Calculated shear modulus and density of crystals that contain zirconium

The table below lists the shear modulus and density of 14 crystals that contain zirconium, calculated with PET-MAD-S 1.6 in UPET. The mean atomic mass requires no calculation, since it is determined by the formula alone.

| crystal | shear modulus (GPa) | density (g/cm³) | mean atomic mass (u) |
|---|---|---|---|
| ZrHfTi2N2 (P2_1) | 111 | 7.811 | 65.58 |
| ZrNb3Si4 (Pm) | 107 | 6.348 | 60.29 |
| Zr2PtSnS8 (C2/m) | 26 | 4.531 | 62.73 |
| Zr3Hf3CN5 (P31m) | 163 | 10.337 | 74.27 |
| Zr2HfCN2 (Imm2) | 154 | 9.031 | 66.83 |
| ZrHfTiN3 (P2/m) | 139 | 8.940 | 59.93 |
| ZrHf3Si4C8 (Cm) | 59 | 6.827 | 52.20 |
| Zr2CN (Pmmn) | 158 | 6.900 | 52.12 |
| ZrSi3GeSnN8 (R3m) | 139 | 5.542 | 34.21 |
| ZrTi5N6 (C2/m) | 148 | 5.721 | 34.55 |
| Zr5HfN8 (R-3m) | 98 | 6.580 | 53.33 |
| Zr2TiSnS8 (C2/m) | 28 | 3.647 | 50.46 |
| ZrIn3N4 (Pm-3m) | 108 | 8.096 | 61.46 |
| Zr6Hf2C3N5 (C2) | 156 | 8.480 | 63.15 |

Among these crystals, Zr3Hf3CN5 has the highest shear modulus, at 163 GPa, and Zr2PtSnS8 the lowest, at 26 GPa. The table shows a tendency for the density to be higher in crystals whose shear modulus is higher.

The comparison of Zr2CN with ZrHfTiN3 departs from the trend: the shear modulus is 158 GPa for Zr2CN and 139 GPa for ZrHfTiN3, but the density is 6.900 g/cm³ and 8.940 g/cm³, so Zr2CN has the lower value. Likewise, ZrSi3GeSnN8 has a higher shear modulus than ZrHf3Si4C8 (139 GPa versus 59 GPa), while its density is lower, at 5.542 g/cm³ against 6.827 g/cm³.

Calculations of this kind do not show whether all of these crystals can be made, and some of them exist only on paper.